### Calculated surface energy, ionisation energy and band gap of films that contain oxygen

The table lists the surface energy, ionisation energy and band gap of 8 films that contain oxygen, calculated with PBEsol in CP2K 2026.2.

| crystal | crystal structure | film | surface energy (J/m²) | ionisation energy (eV) | band gap (eV) |
|---|---|---|---|---|---|
| NbPO5(100) | P4/nmm | 6.5 Å | 1.096 | 8.1 | 2.6 |
| HfSnO4(100) | Cmmm | 6.8 Å | 0.915 | 7.7 | 1.5 |
| V2CdO6(010) | C2/m | 7.2 Å | 0.543 | 7.6 | 2.8 |
| ScTaO4(001) | P2/c | 10.2 Å | 1.466 | 6.9 | 3.3 |
| NbNO(110) | I4_1md | 8.4 Å | 1.338 | 6.6 | 1.9 |
| LuScO3(001) | C2/m | 5.9 Å | 0.985 | 5.9 | 3.6 |
| GaInCu2O4(11-20) | P-3m1 | 6.3 Å | 0.812 | 4.9 | 0.4 |
| InCuO2(11-20) | R-3m | 8.3 Å | 0.996 | 4.6 | 0.2 |

Sorting by surface energy gives no clear order in band gap.